Calculated density, c-axis product of resistivity and mean free path and basal-plane Drude plasma energy of crystals of space group P3m1 that contain copper

Listed below are 7 crystals of space group P3m1 that contain copper together with their density, c-axis product of resistivity and mean free path and basal-plane Drude plasma energy, as calculated with PBEsol using VASP 6.6.1.

| crystal | density (g/cm³) | c-axis product of resistivity and mean free path (×10⁻¹⁶ Ω m²) | basal-plane Drude plasma energy (eV) |
|---|---|---|---|
| Cu3AgPt2 | 14.005 | 13.63 | 7.532 |
| CuAgRhIr | 13.826 | 10.37 | 5.999 |
| NiCu3Pt | 11.218 | 9.41 | 3.150 |
| CuAuBiSb | 11.209 | 11.04 | 7.654 |
| CuAg2Ru | 10.881 | 12.40 | 6.384 |
| CoNi2Cu | 9.376 | 9.24 | 6.150 |
| AlNiCu | 6.848 | 8.10 | 5.368 |

A crystal with a higher density usually also has a larger c-axis product of resistivity and mean free path, with some exceptions. The comparison of CuAgRhIr with CuAg2Ru departs from the trend: the density is 13.826 g/cm³ for CuAgRhIr and 10.881 g/cm³ for CuAg2Ru, but the c-axis product of resistivity and mean free path is 10.37 ×10⁻¹⁶ Ω m² and 12.40 ×10⁻¹⁶ Ω m², so CuAgRhIr has the smaller value. Cu3AgPt2 and CuAgRhIr have nearly the same density, 14.005 g/cm³ and 13.826 g/cm³, but clearly different values of c-axis product of resistivity and mean free path, 13.63 ×10⁻¹⁶ Ω m² and 10.37 ×10⁻¹⁶ Ω m². Averaged over the 3 crystals that contain nickel, the density is 9.147 g/cm³. For the remaining crystals the mean is 12.480 g/cm³.